## Point defects in crystals that contain cobalt, calculated density of states near the Fermi level and maximum atomic spin moment

Below are 12 point defects in crystals that contain cobalt with their density of states near the Fermi level and maximum atomic spin moment. Each value was computed in VASP 6.6.1 at the PBE level. Before these calculations, the geometries were relaxed with PBEsol.

| crystal | crystal structure | defect | DOS within 0.4 eV of the Fermi level (states/eV per atom) | max. spin moment of an atom (μB) |
|---|---|---|---|---|
| CoPtO2 | R-3m | Co-on-Pt antisite, cell of 28 atoms | 0.3 | 0.9 |
| CoSbS | Pmn2_1 | Mn-doped, cell of 24 atoms | 0.3 | 1.5 |
| CoWSi4 | P4/mmm | Co interstitial, cell of 25 atoms | 0.4 | 0.4 |
| BeCo2Si | Heusler | Co-on-Be antisite, cell of 32 atoms | 0.6 | 1.0 |
| NbFeCo3Cu3 | P-4m2 | 8.33% Zn | 0.8 | 2.8 |
| Fe3Co2Ni3 | P-4m2 | 16.7% Zn | 0.9 | 2.6 |
| Co3PtSi4 | R3 | 25% Ni | 0.9 | 0.4 |
| Fe7Co | I4/mmm | Co vacancy, −2.4% biaxial strain in the (001) plane, cell of 31 atoms | 0.9 | 2.3 |
| La2Co3 | Cmce | 16.7% Fe | 1.1 | 1.8 |
| FeCo2 | P-3m1 | 25% Pt | 1.1 | 2.5 |
| Al2Co3Ir3 | P-6m2 | 11.1% Ni | 1.2 | 1.1 |
| TaNbCo4 | F-43m | Hf-doped, cell of 24 atoms | 1.4 | 0.3 |

Sorting by density of states near the Fermi level does not sort the maximum atomic spin moment in any clear way.